Table: mean nearest-neighbour distance and minimum optical phonon frequency of crystals of three elements

The table below lists the mean nearest-neighbour distance and minimum optical phonon frequency of 9 crystals of three elements, all calculated with SevenNet-0 in SevenNet.

| crystal | structure | mean nearest-neighbour distance (Å) | min. optical phonon at Γ (cm⁻¹) |
|---|---|---|---|
| NbAl4C4 | P-3m1 | 2.03 | 60.4 |
| Nb2V3Mo | R-3m | 2.68 | 53.2 |
| NaCuO | half-Heusler | 2.31 | -72.5 |
| Fe2PdPt | C2/m | 2.58 | 91.8 |
| MgZnSe2 | Cm | 2.52 | 56.5 |
| In3SbAs2 | Cm | 2.71 | 37.9 |
| Fe3Ni2Pt | Cmmm | 2.47 | 96.4 |
| Sr2ClF3 | R3m | 2.54 | 69.7 |
| YAlS3 | Imma | 2.48 | -93.9 |

No clear relation between the minimum optical phonon frequency and the mean nearest-neighbour distance was seen in this table. The phonon table listed an imaginary mode as a negative frequency. Such a mode meant that the structure was not stable in this form.